**Band gap and bulk modulus of crystals that contain sodium**

The following table gives calculated values for the band gap and bulk modulus of 8 crystals that contain sodium. All values come from PBE calculations performed in SIESTA.

| crystal | band gap (eV) | bulk modulus (GPa) |
|---|---|---|
| K5NaAu2O2 (I4/mmm) | 0.649 | 22.5 |
| KNa2AuO (P4/mmm) | 0.518 | 29.3 |
| NaSb (P4/mmm) | 0.000 | 33.0 |
| KNaO (half-Heusler) | 1.715 | 35.6 |
| Na3AuO (Pm-3m) | 0.979 | 36.9 |
| NaIn5S8 (F-43m) | 0.175 | 52.3 |
| NaPbO2 (P4/mmm) | 0.000 | 90.7 |
| Na2LaLuO4 (I-4m2) | 3.351 | 91.0 |

Knowing the band gap of a crystal in the table gives little indication of its bulk modulus. Band gaps calculated with PBE are usually smaller than measured ones. Not every crystal considered here is necessarily one that can be made, because calculations of this kind do not show this, and some exist only on paper.